A table of density and mean nearest-neighbour distance for crystals that contain bismuth

Here we have 12 crystals that contain bismuth. For each one the table gives the density and mean nearest-neighbour distance. These are calculated values, from PBEsol runs in VASP 6.6.1.

```
crystal,density (g/cm³),mean nearest-neighbour distance (Å)
CaBiAsO6 (P312),5.885,1.95
LaFe2BiO6 (R32),8.239,2.03
BaTa2Bi2O9 (I4/mmm),9.269,2.11
TaBiSe2O2 (Pm),7.808,2.27
In6BiSb2P3 (Cm),5.635,2.63
Sr2Pd4BiAsP2 (Amm2),7.921,2.63
Li2InBiS4 (C2/m),4.950,2.63
Bi2S3 (R-3m),7.343,2.72
InAuBi (half-Heusler),11.102,2.94
BiSe (NiAs type),8.954,3.05
BiTe (zinc blende),6.220,3.08
InBiSb (P6_3/mmc),8.677,3.17
```

Look at the mean nearest-neighbour distance and density columns side by side. No clear trend appears in this set. For InBiSb the mean nearest-neighbour distance is 3.17 Å. No crystal in the table goes above that. For CaBiAsO6 it is 1.95 Å, and none goes below. Compare BiSe and BiTe. Their mean nearest-neighbour distance is nearly the same: 3.05 Å and 3.08 Å. Their density is clearly not: 8.954 g/cm³ and 6.220 g/cm³.